The table gives calculated c-axis products of resistivity and mean free path for 11 crystals of three elements. The calculations were done in the unnamed code at the r2SCAN level. The geometries were relaxed first, using PBEsol, and then kept fixed for these calculations. Only the mean atomic mass is not a calculated result here. It follows from the formula alone.

```
crystal   structure  mean atomic mass (u)  c-axis product of resistivity and mean free path (×10⁻¹⁶ Ω m²)
Al4CuRh        I422                    46                                                          14.192
TaSiGe2        R-3m                    89                                                          12.144
CdCuSi     P6_3/mmc                    68                                                           6.297
ZnInSb       P4/nmm                   101                                                          31.330
LaSiGe     P6_3/mmc                    80                                                          13.269
BaNi2As2     I4/mmm                    81                                                          27.153
BaAg2As2     I4/mmm                   101                                                          24.683
CdCuP      P6_3/mmc                    69                                                          20.794
PdSiGe       P4/nmm                    69                                                           7.257
NiCu2Ag      I4/mmm                    73                                                           7.869
Hf2PC          R-3m                   100                                                          28.235
```

Of all the crystals in the table, ZnInSb has the largest c-axis product of resistivity and mean free path (31.330 ×10⁻¹⁶ Ω m²) and CdCuSi the smallest (6.297 ×10⁻¹⁶ Ω m²). In general, the c-axis product of resistivity and mean free path and the mean atomic mass go up together, although not in every case.

Al4CuRh and NiCu2Ag depart from this pattern. The c-axis product of resistivity and mean free path is larger for Al4CuRh (14.192 ×10⁻¹⁶ Ω m²) than for NiCu2Ag (7.869 ×10⁻¹⁶ Ω m²), yet the mean atomic mass of Al4CuRh, at 46 u, is lower than the 73 u found for NiCu2Ag. For the 4 crystals in the table that contain silicon, the mean c-axis product of resistivity and mean free path comes to 9.742 ×10⁻¹⁶ Ω m². For all the others it is 22.037 ×10⁻¹⁶ Ω m².